Crystals that contain chromium: net spin moment per atom, mean nearest-neighbour distance and density

For 10 crystals that contain chromium, the net spin moment per atom, mean nearest-neighbour distance and density given here were computed at the LDA level using Quantum ESPRESSO 7.5.

```
crystal,net moment per atom (μB),mean nearest-neighbour distance (Å),density (g/cm³)
RbCr2O6 (Fd-3m),0.10,1.93,4.294
CrNiO4 (Cmcm),0.26,1.69,4.621
Cr2O3 (R-3c),0.00,1.91,5.673
Sr2CrMoO6 (P4/mmm),0.19,2.05,6.106
CrN (I4/mmm),0.00,2.00,6.760
Cr3Ag3Te3SeS2 (Cm),0.75,2.52,6.816
CrAgTeSe (R3m),0.76,2.59,7.035
CrPdSeO (Cm),0.00,2.06,7.779
CrCo2Si (Heusler),1.00,2.39,7.838
CrCoGe (P6_3/mmc),0.58,2.36,8.913
```

There is a general tendency for the density to increase along with the mean nearest-neighbour distance, with some departures from it. One departure concerns CrAgTeSe and CrCoGe. The mean nearest-neighbour distance is 2.59 Å for CrAgTeSe and 2.36 Å for CrCoGe, while the density is 7.035 g/cm³ and 8.913 g/cm³ respectively, so the density of CrAgTeSe is lower despite the larger mean nearest-neighbour distance.

Likewise, Cr3Ag3Te3SeS2 has a larger mean nearest-neighbour distance than CrPdSeO (2.52 Å and 2.06 Å, respectively), but a lower density (6.816 g/cm³ and 7.779 g/cm³). Of all entries, CrAgTeSe shows the largest mean nearest-neighbour distance (2.59 Å). At the other end stands CrNiO4, with 1.69 Å.

LDA usually gives volumes slightly smaller than measured ones, and so densities that are slightly too high.